### Minimum direct gaps of crystals that contain oxygen

Below are minimum direct gaps of 12 crystals that contain oxygen. They come from LAK calculations run in VASP. All structures come from an earlier relaxation with PBE. The mean atomic mass column is derived from the formula alone.

| crystal | mean atomic mass (u) | minimum direct gap (eV) |
|---|---|---|
| NbNO (I4_1md) | 41 | 1.98 |
| KAsO2 (R-3m) | 37 | 2.03 |
| BaSrTi2O6 (P4mm) | 42 | 2.99 |
| PbZrO3 (cubic perovskite) | 69 | 3.04 |
| ZrTiO4 (P2_12_12) | 34 | 3.20 |
| TaNbAl2O8 (I-4) | 38 | 3.60 |
| Ba2Hf3PbO9 (P4/mmm) | 77 | 4.04 |
| La2ScInO6 (P2_1/c) | 53 | 4.46 |
| KLaHf2O6 (Amm2) | 63 | 4.61 |
| Lu2O3 (P-3m1) | 80 | 4.92 |
| Li4H3ClO3 (P2_1/m) | 10 | 5.11 |
| SiO2 (P3_221) | 20 | 6.45 |

For the minimum direct gap, NbNO marks the low end of the table and SiO2 the high end. The minimum direct gap and the mean atomic mass show no clear relation in this table.